Calculations with RPBE in ABINIT give the volume per atom and density of the 7 crystals of two elements shown in the table. Note on the columns: the mean atomic mass is obtained from the formula, not from the calculations.

```
crystal	structure	volume per atom (Å³)	density (g/cm³)	mean atomic mass (u)
ZrC	rock salt	13.2	6.5	51.6
MnO	rock salt	11.5	5.1	35.5
SnS	Cmcm	24.9	5.0	75.4
TiB2	P6/mmm	8.7	4.4	23.2
TiH	P4_2/mmc	10.2	4.0	24.4
TiAl3	I4/mmm	16.2	3.3	32.2
SiC	wurtzite	10.6	3.1	20.0
```

Crystals with a higher mean atomic mass tend to have a larger volume per atom as well. The trend does not hold for every pair. ZrC has the higher mean atomic mass (51.6 u against 32.2 u), yet its volume per atom is smaller than that of TiAl3 (13.2 Å³ against 16.2 Å³). The volume per atom is largest for SnS and smallest for TiB2, at 24.9 Å³ and 8.7 Å³ respectively.